This table collects calculated values of band gaps for 10 crystals with the zinc-blende structure. The calculations used PBEsol as implemented in FLEUR. The calculations start from structures relaxed with another method, r2SCAN. The mean atomic mass in the table comes from the chemical formula, not from the calculations.

```
crystal  band gap (eV)  mean atomic mass (u)
MgO               3.55                    20
AlSb              1.15                    74
CdS               0.95                    72
CdTe              0.55                   120
CdSe              0.43                    96
PtS               0.00                   114
SnSb              0.00                   120
MnN               0.00                    34
CoN               0.00                    36
NiN               0.00                    36
```

No clear trend links the band gap to the mean atomic mass here. The series CdS 0.95 eV, CdSe 0.43 eV, CdTe 0.55 eV replaces one element by its heavier homologues. The band gap shows no steady trend along it. The 3 crystals that contain nitrogen have a mean band gap of 0.00 eV. The others average 0.95 eV.